### Change in volume per atom, distance to the site's neighbours and maximum gap near the Fermi level of yttrium-doped crystals

PBEsol calculations in GPAW supplied the change in volume per atom, distance to the site's neighbours and maximum gap near the Fermi level of the 8 yttrium-doped crystals in the following table.

| crystal | crystal structure | defect | change in volume (%) | mean distance to neighbours (Å) | max. gap near the Fermi level (eV) |
|---|---|---|---|---|---|
| Ba2H3NO6 | P-62m | Y-doped, cell of 24 atoms | −9.9 | 2.5852 | 3.1 |
| SrC2S2N2 | C2/c | Y-doped, cell of 28 atoms | −4.4 | 2.3797 | 3.0 |
| LaCO | C2/m | Y-doped, cell of 24 atoms | −2.4 | 2.2904 | 2.8 |
| LaCuO2 | R-3m | Y-doped, cell of 32 atoms | −2.0 | 2.3014 | 2.4 |
| La2O3 | P-3m1 | Y-doped, cell of 30 atoms | −1.5 | 2.4103 | 3.8 |
| Sr2Ca2SiGe | Pmn2_1 | Y-doped, cell of 24 atoms | −0.6 | 2.9335 | 0.4 |
| Zr3HfS8 | Pm | Y-doped, cell of 24 atoms | 1.6 | 2.7132 | 0.9 |
| ZrSe2 | Pca2_1 | Y-doped, cell of 24 atoms | 1.6 | 2.8460 | 0.6 |

Y-doped La2O3 shows the largest maximum gap near the Fermi level in the table (3.8 eV), Y-doped Sr2Ca2SiGe the smallest (0.4 eV). The change in volume per atom and the maximum gap near the Fermi level broadly run against each other: crystals whose change in volume per atom is larger mostly have a smaller maximum gap near the Fermi level. A departure from this is found for Y-doped La2O3 and Y-doped SrC2S2N2. Although the change in volume per atom of Y-doped La2O3 is larger (−1.5 % versus −4.4 %), its maximum gap near the Fermi level is larger (3.8 eV versus 3.0 eV). A mean maximum gap near the Fermi level of 3.0 eV is found for the 4 crystals that contain oxygen, and of 1.2 eV for the rest.